Crystals of the Cu3Au type: computed Young's modulus and lattice parameter a

For 13 crystals of the Cu3Au type, the Young's modulus and lattice parameter a given here come from r2SCAN calculations run in the unnamed plane-wave code.

\begin{tabular}{lrr}
\hline
crystal & Young's modulus (GPa) & a (Å) \\
\hline
VRu3 & 376.7 & 3.7750 \\
Rh3Ru & 450.4 & 3.7942 \\
Rh3Mo & 406.4 & 3.8296 \\
VPt3 & 307.5 & 3.8981 \\
NbZn3 & 202.1 & 3.9010 \\
Ti3Zn & 144.9 & 4.0010 \\
Ti3Au & 66.0 & 4.0538 \\
Ag3Au & 83.4 & 4.1057 \\
Cd3Ni & 78.1 & 4.1242 \\
LaGa3 & 87.7 & 4.4493 \\
Th3Sc & 78.1 & 4.9708 \\
Th3Y & 84.5 & 5.0566 \\
Ac3La & 25.2 & 5.5992 \\
\hline
\end{tabular}

Rh3Ru has the highest Young's modulus in the table (450.4 GPa), and Ac3La has the lowest Young's modulus (25.2 GPa). Crystals with a higher Young's modulus mostly have a smaller lattice parameter a, though not without exception. Th3Y and Ti3Au go against this tendency: Th3Y has the higher Young's modulus (84.5 GPa against 66.0 GPa), yet its lattice parameter a is larger (5.0566 Å against 4.0538 Å).